This table holds calculated values of surface energy, density of states near the Fermi level and work function for 19 films with (100) faces that contain antimony. The calculations used PBEsol and were run in Quantum ESPRESSO.

```
crystal,crystal structure,film,surface energy (J/m²),DOS within 0.2 eV of the Fermi level (states/eV per atom),work function (eV)
KNi2Sb2P2(100),Immm,15.7 Å,0.87,0.5,3.930
InCo2Sb(100),C2/m,18.1 Å,1.41,0.9,4.388
TiGaSb(100),Fdd2,6.6 Å,1.41,0.9,4.157
AlIn2Sb2N(100),I-4m2,4.1 Å,0.41,0.2,4.473
Ag3Sb(100),Pmmn,4.8 Å,0.66,0.2,4.375
LaPd2Sb2(100),P4/nmm,9.3 Å,0.89,0.5,4.153
NaFe2Sb2(100),I4/mmm,5.2 Å,0.91,0.5,3.432
InFe2Sb(100),P2_1,5.0 Å,0.66,0.9,4.282
GaCoAgSb(100),Pmn2_1,7.8 Å,0.96,0.8,4.298
CoSbS(100),Pmn2_1,5.4 Å,1.31,0.9,4.831
InNi2Sb(100),Pmn2_1,7.7 Å,1.24,0.5,4.564
GaNi2Sb(100),Pmn2_1,3.6 Å,1.22,0.8,4.520
InPd2Sb(100),Pmn2_1,5.9 Å,1.15,0.6,4.559
Ga2InSb2As(100),I-4m2,8.3 Å,0.42,0.5,4.431
SrCu2Sb2(100),P4/nmm,9.1 Å,0.69,0.4,4.071
LaInRh2Sb(100),I4mm,6.6 Å,1.24,0.5,3.590
Sb2PClO(100),P4/nmm,5.8 Å,0.44,0.2,4.356
TiGeSb(100),P4/nmm,3.7 Å,1.29,0.9,4.392
AlGa2Sb2As(100),I-4m2,10.7 Å,0.40,0.4,4.383
```

The density of states near the Fermi level and the surface energy tend to move together. Where the density of states near the Fermi level is higher, the surface energy is mostly higher too. Compare InFe2Sb(100) and InNi2Sb(100): the density of states near the Fermi level is 0.9 states/eV per atom for InFe2Sb(100) and 0.5 states/eV per atom for InNi2Sb(100), while the surface energy is 0.66 J/m² and 1.24 J/m². Against the tendency, the surface energy of InFe2Sb(100) is lower. Among the 3 crystals that contain cobalt, the surface energy averages 1.23 J/m². Outside this group the average is 0.87 J/m².